### Maximum shift of a host atom and defect formation energy of oxygen interstitials

Calculated values of the maximum shift of a host atom and defect formation energy for 15 oxygen interstitials are summarized below. The calculations used r2SCAN as implemented in VASP.

```
crystal,crystal structure,defect,max. shift of a host atom (Å),defect formation energy (eV)
Ta6CN2,P312,"O interstitial, cell of 28 atoms",0.062,-1.6
Ta4C3,R3m,"O interstitial, cell of 29 atoms",0.069,-2.6
NbN,WC type,"O interstitial, cell of 37 atoms",0.147,0.2
Ag,fcc,"O interstitial, cell of 28 atoms",0.177,0.2
TaB2,P6/mmm,"O interstitial, cell of 25 atoms",0.267,2.4
ZnAg3,P6_3/mmc,"O interstitial, cell of 25 atoms",0.307,-0.7
RuB2,Pmmn,"O interstitial, cell of 25 atoms",0.371,1.0
YB2,P6/mmm,"O interstitial, cell of 25 atoms",0.427,-2.3
Si2Ge3C,P3m1,"O interstitial, cell of 25 atoms",0.432,-3.5
Al3BAs2P2,P3m1,"O interstitial, cell of 33 atoms",0.477,-2.7
IrO2,rutile,"O interstitial, cell of 25 atoms",0.691,3.6
LiC6,P6/mmm,"O interstitial, cell of 43 atoms",0.749,-0.2
MgO,wurtzite,"O interstitial, cell of 37 atoms",0.749,7.3
AlGaIn2O6,Cm,"O interstitial, cell of 31 atoms",0.803,1.4
TiVO3,R3c,"O interstitial, cell of 41 atoms",0.881,-1.0
```

The data give no clear sign that the maximum shift of a host atom depends on the defect formation energy.

All defects considered here are neutral. Their energies refer to atoms exchanged with the pure elements.